For this entry we calculated the Poisson's ratio and estimated Vickers hardness of 6 crystals of two elements, using PBEsol as implemented in VASP 6.6.1.

```
crystal    structure  Poisson's ratio  estimated Vickers hardness (GPa)
BN       zinc blende            0.123                                59
Ge3C5          P-43m            0.176                                28
Si5Ge3         P-4m2            0.218                                 9
Si3Ge           Cmcm            0.223                                 9
Ge3Sn          P-4m2            0.241                                 6
SiSn      I2_12_12_1            0.252                                 6
```

Split the table in two: the 3 crystals that contain silicon average 8 GPa in estimated Vickers hardness, and the rest average 31 GPa. There is a rough trend in the table: a higher estimated Vickers hardness mostly comes with a lower Poisson's ratio.